Calculated values of density and volume per atom across crystals of space group I4/mmm that contain germanium

Using SevenNet at the SevenNet-l3i5 level, we calculated the density and volume per atom of 12 crystals of space group I4/mmm that contain germanium. The results are tabulated below. Note on the mean atomic mass: it follows from the composition and is not an output of the calculations.

| crystal | density (g/cm³) | volume per atom (Å³) | mean atomic mass (u) |
|---|---|---|---|
| MoGe2 | 8.7 | 15.43 | 80.4 |
| WGe2 | 11.8 | 15.45 | 109.7 |
| TaGe2 | 10.8 | 16.65 | 108.7 |
| NbGe2 | 7.9 | 16.69 | 79.4 |
| Pt2Ge | 14.7 | 17.39 | 154.3 |
| CaCu2Ge2 | 5.9 | 17.67 | 62.5 |
| SrNi2Ge2 | 6.4 | 18.13 | 70.1 |
| SrPd2Ge2 | 7.2 | 20.47 | 89.1 |
| Ge2SnS3 | 4.5 | 22.26 | 60.0 |
| CaGe2 | 4.3 | 24.05 | 61.8 |
| Ge2SnSe3 | 5.6 | 24.65 | 83.5 |
| Ge2SnTe3 | 6.1 | 29.20 | 107.8 |

- At 14.7 g/cm³, the density of Pt2Ge is the highest in the set. At the other end, CaGe2 has a density of 4.3 g/cm³.
- There is a broad tendency for a higher density to go with a higher mean atomic mass.
- Compare MoGe2 with Ge2SnTe3: the former has the higher density, at 8.7 g/cm³ against 6.1 g/cm³, but its mean atomic mass of 80.4 u is lower than the 107.8 u of Ge2SnTe3.
- Since the atoms of Ge2SnTe3 take up more room (29.20 Å³ per atom against 15.43 Å³ for MoGe2), Ge2SnTe3 ends up less dense than MoGe2, even with heavier atoms.
- SrNi2Ge2 and Ge2SnSe3 provide a further counter-example. The density is higher for SrNi2Ge2 than for Ge2SnSe3, at 6.4 g/cm³ and 5.6 g/cm³ respectively, whereas the mean atomic mass of SrNi2Ge2 (70.1 u) is lower than that of Ge2SnSe3 (83.5 u).
- Ge2SnSe3 is the less dense of the two even though its atoms are heavier. The reason is that they take up more room, with a volume per atom of 24.65 Å³ against 18.13 Å³ for SrNi2Ge2.
- A steady rise in the density is seen when a single element is taken down its group: Ge2SnS3 4.5 g/cm³, Ge2SnSe3 5.6 g/cm³, Ge2SnTe3 6.1 g/cm³.
- For the 3 entries that contain tin, the mean density comes to 5.4 g/cm³. For all other entries it is 8.6 g/cm³.